## Table of band gap and mean nearest-neighbour distance for crystals that contain oxygen

The table lists the band gap and mean nearest-neighbour distance of 17 crystals that contain oxygen, calculated with PBE+D3(BJ) in the unnamed code. The mean atomic mass is not a result of the calculations. It follows directly from the formula.

```
crystal    structure  mean atomic mass (u)  band gap (eV)  mean nearest-neighbour distance (Å)
TaBiSe2O2       P3m1                  96.6            0.0                                 2.42
CuO2            Cmcm                  31.8            0.0                                 1.88
ZnCuSn2O4     P4/nmm                  53.8            0.0                                 2.05
VWMo2S6O2         Cm                  54.3            0.0                                 2.20
NbWO4          P-6m2                  56.8            0.0                                 2.06
Li2SiPbO4       Pmmm                  39.1            0.0                                 1.95
NaTi2HO5          Cm                  22.2            0.2                                 1.71
Sn3PbO4         Pmm2                  78.4            0.3                                 2.23
MgSn5O6           Cm                  59.5            0.8                                 2.13
W3MoS2O6          Cm                  67.3            0.8                                 2.10
ZnSn2O3       P2_1/m                  58.5            0.9                                 2.08
CdH2O2         P-3m1                  29.3            1.7                                 1.24
MgSnO2            Pm                  43.8            2.0                                 2.05
CdBiBrO2      P2_1/m                  86.7            2.6                                 2.30
Sc2O3           Fdd2                  27.6            2.6                                 2.06
Li2Nb4O11       C2/m                  33.0            2.7                                 1.84
YIO           P4/nmm                  77.3            3.4                                 2.61
```

- Of all the crystals listed, YIO has the largest mean nearest-neighbour distance (2.61 Å) and CdH2O2 the smallest (1.24 Å).
- On the whole, the mean nearest-neighbour distance is larger where the mean atomic mass is higher.
- Li2SiPbO4 goes against this tendency. Its mean atomic mass is higher than that of Sc2O3 (39.1 u against 27.6 u), yet its mean nearest-neighbour distance, 1.95 Å, is smaller than the 2.06 Å of Sc2O3.